The table lists the ionisation energy and minimum direct gap of 12 films that contain silicon, all calculated with HSE06@PBE in GPAW. The geometries used here came from an earlier relaxation with PBE.

| crystal | crystal structure | film | ionisation energy (eV) | minimum direct gap (eV) |
|---|---|---|---|---|
| ZrSiO4(100) | I-4m2 | 3.8 Å | 8.566 | 5.75 |
| MgSiO3(0001) | R-3 | 9.1 Å | 6.491 | 5.69 |
| Si3Ge(11-20) | R3m | 7.8 Å, H-capped | 5.053 | 1.84 |
| SiGe(10-10) | R-3m | 3.4 Å, H-capped | 5.679 | 3.07 |
| Si7Ge(010) | Cmm2 | 19.0 Å, H-capped | 4.690 | 1.21 |
| SiC(10-10) | wurtzite | 13.4 Å, H-capped | 5.504 | 3.94 |
| SiS2(110) | I-42d | 8.0 Å | 7.524 | 3.49 |
| ZnSiN2(11-20) | R3m | 4.6 Å | 6.548 | 2.65 |
| SnSiO4(100) | P2_1 | 9.3 Å | 9.492 | 4.27 |
| Si3N4(0001) | P6_3/m | 5.9 Å | 7.045 | 3.64 |
| Y2Si2O7(110) | C2/m | 5.4 Å | 7.424 | 5.38 |
| SiO2(0001) | P3_221 | 11.0 Å | 9.764 | 5.58 |

Crystals with a higher ionisation energy mostly had a larger minimum direct gap as well. The tendency did not hold for SiS2(110) and MgSiO3(0001). SiS2(110) had an ionisation energy of 7.524 eV and a minimum direct gap of 3.49 eV, while MgSiO3(0001) had 6.491 eV and 5.69 eV, so the higher ionisation energy came with the smaller minimum direct gap. A further exception was found for ZnSiN2(11-20) and SiC(10-10): ZnSiN2(11-20) had the higher ionisation energy (6.548 eV against 5.504 eV), yet its minimum direct gap was smaller than that of SiC(10-10) (2.65 eV against 3.94 eV). A pair with nearly equal ionisation energy was SiS2(110), at 7.524 eV, and Y2Si2O7(110), at 7.424 eV. The minimum direct gap was 3.49 eV for the first and 5.38 eV for the second.